### Calculated Fermi velocity, density and lattice parameter a of crystals of the Cu3Au type

Below are the Fermi velocity, density and lattice parameter a of 13 crystals of the Cu3Au type. All values come from r2SCAN+rVV10 calculations run in VASP 6.6.1.

| crystal | mean Fermi velocity (×10⁵ m/s) | density (g/cm³) | a (Å) |
|---|---|---|---|
| Li3Hg | 8.82 | 5.347 | 4.097 |
| ZrZn3 | 4.56 | 7.335 | 4.022 |
| ZrCd3 | 4.17 | 8.534 | 4.369 |
| ZnCu3 | 10.85 | 8.980 | 3.618 |
| Ni3Ge | 1.52 | 9.435 | 3.524 |
| AgMo3 | 6.82 | 10.503 | 3.970 |
| LuTl3 | 7.86 | 12.900 | 4.664 |
| ZrHg3 | 4.01 | 13.531 | 4.398 |
| YPt3 | 4.33 | 16.402 | 4.087 |
| ZnAu3 | 10.58 | 16.483 | 4.044 |
| Au3Pd | 9.11 | 17.362 | 4.055 |
| ZrIr3 | 5.28 | 17.963 | 3.952 |
| InPt3 | 4.12 | 18.061 | 4.008 |

We see no clear link between the lattice parameter a and the density for these crystals. The series ZrZn3 4.022 Å, ZrCd3 4.369 Å, ZrHg3 4.398 Å differs in one element only, taken further down the same group each time. The lattice parameter a goes up at each step. The lattice parameter a is largest for LuTl3 (4.664 Å) and smallest for Ni3Ge (3.524 Å).